We calculate the mean nearest-neighbour distance, shear modulus and elastic constant C12 of 7 crystals of three elements with PBEsol, using the unnamed plane-wave code, and collect the values in the table below.

<table>
<tr><th>crystal</th><th>structure</th><th>mean nearest-neighbour distance (Å)</th><th>shear modulus (GPa)</th><th>C12 (GPa)</th></tr>
<tr><td>TaAlN</td><td>P4/nmm</td><td>2.30</td><td>65.2</td><td>129.45</td></tr>
<tr><td>Zn3CdS4</td><td>P-43m</td><td>2.35</td><td>28.7</td><td>62.18</td></tr>
<tr><td>Al3Ru3W2</td><td>P-6m2</td><td>2.66</td><td>72.4</td><td>164.87</td></tr>
<tr><td>Ti6NO</td><td>P-31c</td><td>2.07</td><td>94.1</td><td>98.73</td></tr>
<tr><td>Ta2VN3</td><td>R32</td><td>2.15</td><td>248.4</td><td>220.25</td></tr>
<tr><td>Nb6CoRh</td><td>Pm-3</td><td>2.59</td><td>90.4</td><td>120.26</td></tr>
<tr><td>Ag6TeO6</td><td>R-3</td><td>2.05</td><td>16.9</td><td>50.08</td></tr>
</table>

A higher elastic constant C12 tends to go with a higher shear modulus in this table. Counter to this tendency, the shear modulus of TaAlN (65.2 GPa) is lower than that of Ti6NO (94.1 GPa), even though the elastic constant C12 of TaAlN is higher (129.45 GPa vs 98.73 GPa). Among the 3 crystals that contain nitrogen, the mean elastic constant C12 is 149.48 GPa, against 99.35 GPa for all other entries. Of all entries, Ta2VN3 reaches the highest elastic constant C12 (220.25 GPa), while Ag6TeO6 shows the lowest (50.08 GPa).